Computed electron affinity, band gap and ionisation energy for a set of films that contain silicon

Using GPAW at the PBE level, we calculated the electron affinity, band gap and ionisation energy of 16 films that contain silicon. The results are tabulated below.

| crystal | crystal structure | film | electron affinity (eV) | band gap (eV) | ionisation energy (eV) |
|---|---|---|---|---|---|
| Si2Sn(11-20) | P-3m1 | 4.1 Å, H-capped | 3.1 | 1.986 | 5.10 |
| SiGe3Sn2(010) | Cm | 8.5 Å, H-capped | 3.7 | 0.959 | 4.63 |
| SiSn3(11-20) | R3m | 4.5 Å, H-capped | 3.4 | 1.546 | 4.99 |
| ZrSiN2O(010) | Cc | 5.7 Å | 3.8 | 2.418 | 6.20 |
| TiSiC2(11-20) | R3m | 6.4 Å | 3.5 | 0.742 | 4.22 |
| Si3GeSnC3(11-20) | P3m1 | 8.5 Å | 4.2 | 0.183 | 4.43 |
| Si2SnC3(100) | Imm2 | 9.7 Å | 4.8 | 0.332 | 5.11 |
| HfTi2Si3C6(010) | Cm | 14.5 Å | 3.7 | 0.519 | 4.19 |
| SnSiO4(100) | P-42_1m | 9.1 Å | 5.5 | 1.868 | 7.38 |
| SiSn(10-10) | wurtzite | 3.7 Å, H-capped | 3.5 | 1.466 | 4.94 |
| MgSiO3(001) | C2/m | 5.6 Å | 3.6 | 2.826 | 6.42 |
| ZnAg2SiSe4(100) | I-4 | 9.0 Å | 4.3 | 1.311 | 5.63 |
| MgSiN2(11-20) | P3m1 | 6.2 Å | 3.1 | 1.864 | 4.97 |
| SiGe(11-20) | P-3m1 | 5.9 Å, H-capped | 3.2 | 1.929 | 5.08 |
| Si3Ge(100) | Pmn2_1 | 5.9 Å, H-capped | 3.1 | 2.110 | 5.18 |
| Si3Sn(10-10) | P-3m1 | 10.5 Å, H-capped | 3.9 | 0.311 | 4.26 |

In terms of band gap, the extremes are MgSiO3(001) (2.826 eV) and Si3GeSnC3(11-20) (0.183 eV). Crystals with a higher ionisation energy generally have a larger band gap as well, although the trend is not without exceptions. For Si2SnC3(100) and SiSn(10-10) the pattern is reversed: Si2SnC3(100) has the higher ionisation energy (5.11 eV vs 4.94 eV) but the smaller band gap (0.332 eV vs 1.466 eV). Another such case is ZnAg2SiSe4(100). Its ionisation energy is higher than that of SiGe(11-20) (5.63 eV and 5.08 eV respectively), yet its band gap is smaller (1.311 eV as opposed to 1.929 eV). A near-identical ionisation energy, 5.11 eV for Si2SnC3(100) and 5.18 eV for Si3Ge(100), does not bring a similar band gap. The values are 0.332 eV and 2.110 eV. For the 4 entries that contain carbon, the mean band gap comes to 0.444 eV. For all other entries it is 1.716 eV.